### On the mean nearest-neighbour distance, Fermi velocity and density of states near the Fermi level of crystals that contain boron

BLYP calculations in VASP give the mean nearest-neighbour distance, Fermi velocity and density of states near the Fermi level shown below for 7 crystals that contain boron.

```
crystal        mean nearest-neighbour distance (Å)  mean Fermi velocity (×10⁵ m/s)  DOS within 0.2 eV of the Fermi level (states/eV per atom)
TaB (Cmcm)                                   2.165                             6.1                                                       0.23
MgB2 (P6/mmm)                                2.025                             8.0                                                       0.24
YB2 (P6/mmm)                                 2.190                             5.9                                                       0.32
VB (Cmcm)                                    2.027                             3.7                                                       0.33
TaB2 (P6/mmm)                                2.022                             8.2                                                       0.37
MnB2 (P6/mmm)                                1.919                             4.3                                                       0.37
MoB2 (P6/mmm)                                1.985                             5.9                                                       0.55
```

Broadly, a crystal with a larger mean nearest-neighbour distance has a lower density of states near the Fermi level. One case against the tendency is YB2 versus TaB: mean nearest-neighbour distance 2.190 Å against 2.165 Å, but density of states near the Fermi level 0.32 states/eV per atom against 0.23 states/eV per atom, so the density of states near the Fermi level of YB2 is higher. With almost equal mean nearest-neighbour distances of 2.025 Å and 2.022 Å, MgB2 and TaB2 still differ clearly in density of states near the Fermi level: 0.24 states/eV per atom against 0.37 states/eV per atom.